This table holds calculated Fermi velocity and mean nearest-neighbour distance for 10 crystals of two elements. The calculations were done in GPAW at the LDA level.

```
crystal,mean Fermi velocity (×10⁵ m/s),mean nearest-neighbour distance (Å)
PtGe (R-3m),3.18,2.35
VSe (WC type),3.14,2.47
NiTe (NiAs type),5.39,2.58
Pt2W (Immm),5.81,2.70
LaH2 (fluorite),5.12,2.41
HfBe2 (P6/mmm),4.75,2.32
CdAg3 (Cu3Au type),12.78,2.87
Al2Au (antifluorite),10.93,2.58
GeAs (rock salt),14.70,2.66
NbSi (Cmmm),7.25,2.57
```

There is a tendency for the mean nearest-neighbour distance to be larger when the Fermi velocity is higher. Compare HfBe2 with VSe. The Fermi velocity of HfBe2 is higher (4.75 ×10⁵ m/s against 3.14 ×10⁵ m/s), while its mean nearest-neighbour distance is smaller (2.32 Å against 2.47 Å), contrary to the tendency.